### A table of crystals that contain aluminium and their minimum direct gaps

This table collects 8 crystals that contain aluminium together with their minimum direct gaps. The values come from calculations with MS2, run in GPAW. A different method, LDA, was used earlier to relax the crystal structures. You do not need a calculation for the mean atomic mass: it comes straight from the formula.

| crystal | structure | minimum direct gap (eV) | mean atomic mass (u) |
|---|---|---|---|
| AlSb | wurtzite | 1.55 | 74 |
| AlGaSbAs | P3m1 | 0.76 | 73 |
| ZnAlBiS4 | I-4 | 1.97 | 61 |
| AlAs | wurtzite | 2.39 | 51 |
| AlGa2P3 | P3m1 | 2.60 | 43 |
| ScAlInN3 | P3m1 | 2.66 | 38 |
| AlP | wurtzite | 3.12 | 29 |
| AlN | wurtzite | 4.73 | 20 |

The minimum direct gap runs from 0.76 eV for AlGaSbAs up to 4.73 eV for AlN. There is a tendency here: a higher mean atomic mass usually goes along with a smaller minimum direct gap. Here is one case that does not fit: the mean atomic mass is 74 u for AlSb and 73 u for AlGaSbAs, while the minimum direct gap is 1.55 eV for AlSb and 0.76 eV for AlGaSbAs, so AlSb has the larger minimum direct gap of the two. For AlN 4.73 eV, AlP 3.12 eV, AlAs 2.39 eV, AlSb 1.55 eV, where one element moves down its group and the rest stays the same, the minimum direct gap drops from each crystal to the next.